The table collects calculated density, maximum zone-centre phonon frequency without LO shift and volume per atom for 7 crystals that contain oxygen. The method was SevenNet-0+D3(BJ), and the program SevenNet. The mean atomic mass follows from the formula of each crystal and is not among the calculated results.

```
crystal,density (g/cm³),"max. phonon at Γ, no LO shift (cm⁻¹)",volume per atom (Å³),mean atomic mass (u)
CaZr2PbO6 (P4/mmm),6.056,831.6,14.42,52.57
HfGeO4 (P6_3mc),3.422,1023.4,25.49,52.52
BaTiO3 (P4mm),5.907,548.3,13.11,46.64
ZnGa2O4 (spinel),6.013,673.4,10.61,38.40
BaCaTi2O6 (P4mm),4.985,805.8,12.30,36.91
Sc2ZrSiO7 (Cmc2_1),4.335,964.3,11.19,29.20
CO2 (Pbcn),1.652,2371.1,14.74,14.67
```

Looking down the column for maximum zone-centre phonon frequency without LO shift, we find the highest value for CO2 (2371.1 cm⁻¹) and the lowest for BaTiO3 (548.3 cm⁻¹). As a rule, though not always, the crystals whose density is higher are those whose maximum zone-centre phonon frequency without LO shift is lower. Compare CaZr2PbO6 with BaTiO3. The density of CaZr2PbO6 is 6.056 g/cm³, that of BaTiO3 5.907 g/cm³, and yet the maximum zone-centre phonon frequency without LO shift of CaZr2PbO6 (831.6 cm⁻¹) is higher than that of BaTiO3 (548.3 cm⁻¹).

Calculations of this kind do not show whether all of these crystals can actually be made, and some of them exist only on paper.